## Calculated volume per atom and minimum direct gap of crystals of three elements

This table contains 10 crystals of three elements. Their volume per atom and minimum direct gap were not taken from experiment but calculated with PW91 in SIESTA 5.4.2.

| crystal | volume per atom (Å³) | minimum direct gap (eV) |
|---|---|---|
| SnSiO4 (Cmmm) | 10.42 | 1.319 |
| TiC2O6 (C222) | 11.68 | 2.770 |
| Cd4HgTe5 (R3m) | 36.36 | 0.268 |
| BaZrO3 (cubic perovskite) | 15.19 | 3.325 |
| TaNbO5 (I4mm) | 19.09 | 1.200 |
| LaScO3 (Pnma) | 13.52 | 3.904 |
| GeC2O6 (C222) | 10.81 | 3.623 |
| ZnPdP4 (Pc) | 17.67 | 0.779 |
| ZnCdTe2 (R3m) | 33.47 | 0.630 |
| Cd4HgSe5 (R3m) | 30.00 | 0.147 |

Of all entries, Cd4HgTe5 has the largest volume per atom, at 36.36 Å³, and SnSiO4 the smallest, at 10.42 Å³. In general, a larger minimum direct gap goes with a smaller volume per atom in this table, although the relation does not hold for every pair.

One deviation is found for LaScO3 and SnSiO4. The minimum direct gap is 3.904 eV for LaScO3 and 1.319 eV for SnSiO4, while the volume per atom is 13.52 Å³ and 10.42 Å³, so the volume per atom of LaScO3 is larger despite its larger minimum direct gap. The average volume per atom differs between the 3 crystals that contain cadmium (33.28 Å³) and the rest of the table (14.05 Å³).